Work function and density of states near the Fermi level for films with (001) faces

Calculations with LDA in SIESTA 5.4.2 gave the work function and density of states near the Fermi level shown here. The set covers 8 films with (001) faces. Geometry relaxation was done separately, using PBEsol.

| crystal | crystal structure | film | work function (eV) | DOS within 0.2 eV of the Fermi level (states/eV per atom) |
|---|---|---|---|---|
| Ir(001) | fcc | 9.6 Å | 5.68 | 1.03 |
| CuAsS(001) | Pnma | 8.1 Å | 4.99 | 0.53 |
| Al9Rh2(001) | P2_1/c | 13.0 Å | 4.32 | 0.36 |
| TaGaAs(001) | C2 | 11.3 Å | 4.29 | 0.52 |
| ZrVP(001) | Pnma | 11.7 Å | 3.60 | 0.75 |
| Ti2NbN3(001) | I4/mmm | 12.8 Å | 3.41 | 0.49 |
| ScS(001) | – | 8 Å, Sc at the surface | 3.01 | 0.47 |
| ZrN(001) | rock salt | 6.8 Å | 2.41 | 0.30 |

In most cases, where the density of states near the Fermi level is higher, the work function is larger. The trend fails for ZrVP(001) against Al9Rh2(001). Density of states near the Fermi level: 0.75 states/eV per atom and 0.36 states/eV per atom. Work function: 3.60 eV and 4.32 eV. The work function of ZrVP(001) is smaller despite the higher density of states near the Fermi level. Of all entries, Ir(001) shows the highest density of states near the Fermi level, 1.03 states/eV per atom. At the other end is ZrN(001), with 0.30 states/eV per atom.